### Computed values: density of states near the Fermi level and work function of films that contain tungsten

Below are the density of states near the Fermi level and work function of 9 films that contain tungsten. We calculated them with LDA, using SIESTA. The calculations used structures already relaxed with a different method, PBE.

```
crystal          crystal structure                     film  DOS within 0.2 eV of the Fermi level (states/eV per atom)  work function (eV)
Ti2Ta3W5(010)                    –  12 Å, Ti at the surface                                                      1.162               4.256
TaW(010)                         –  12 Å, Ta at the surface                                                      0.811               4.582
NbW(001)                    P2_1/m                   21.2 Å                                                      0.749               3.560
TaWMo(010)                    Fmm2                    9.2 Å                                                      0.728               4.524
TaWN2(11-20)                 P-6m2                    5.8 Å                                                      0.607               4.489
W5Mo(010)                     Cmmm                   20.2 Å                                                      0.594               4.710
PdW2Si2Ge(010)                   –   8 Å, Pd at the surface                                                      0.559               4.594
Ru3W3S2O10(100)                  –   10 Å, S at the surface                                                      0.446               5.067
WSiC2(11-20)                P6_3mc                    7.8 Å                                                      0.301               4.797
```

Crystals with a higher density of states near the Fermi level tend to have a smaller work function. The rule is not strict. TaW(010) and TaWN2(11-20) break the pattern. With 0.811 states/eV per atom against 0.607 states/eV per atom, TaW(010) has the higher density of states near the Fermi level. Its work function of 4.582 eV is larger than the 4.489 eV of TaWN2(11-20). Of all the crystals here, Ru3W3S2O10(100) has the largest work function: 5.067 eV. At the other end sits NbW(001), with 3.560 eV.